The following 8 crystals that contain nitrogen were calculated with PBEsol in CP2K 2026.2. The table gives their formation energy and volume per atom. No calculation is needed for the mean atomic mass, which is fixed by the formula.

| crystal | structure | formation energy (eV/atom) | volume per atom (Å³) | mean atomic mass (u) |
|---|---|---|---|---|
| ZrNb2Mo3N6 | P3m1 | −0.8811 | 10.54 | 54.1 |
| Zr2TiN3 | P2_1/m | −1.9596 | 11.14 | 45.4 |
| SiGe3N4O2 | P1 | −0.8366 | 13.58 | 33.4 |
| AlGa3PN3 | Pm | −0.4906 | 13.32 | 38.6 |
| ZrTiN2 | P3m1 | −1.9756 | 10.58 | 41.8 |
| HfTaCN | P4/mmm | −1.2985 | 11.13 | 96.4 |
| HfTiRu2N2 | Pm | −0.7306 | 12.23 | 76.1 |
| HfW7N8 | Cmmm | −0.3301 | 10.21 | 98.6 |

SiGe3N4O2 shows the largest volume per atom in the table (13.58 Å³). The smallest volume per atom belongs to HfW7N8 (10.21 Å³). The volume per atom mostly decreases as the mean atomic mass increases, with some exceptions. The tendency does not hold for HfTiRu2N2 and ZrTiN2. Although HfTiRu2N2 has a higher mean atomic mass (76.1 u against 41.8 u), its volume per atom is larger (12.23 Å³ against 10.58 Å³). Crystals that contain zirconium, 3 in total, average 10.75 Å³ in volume per atom, compared with 12.09 Å³ for the remaining ones.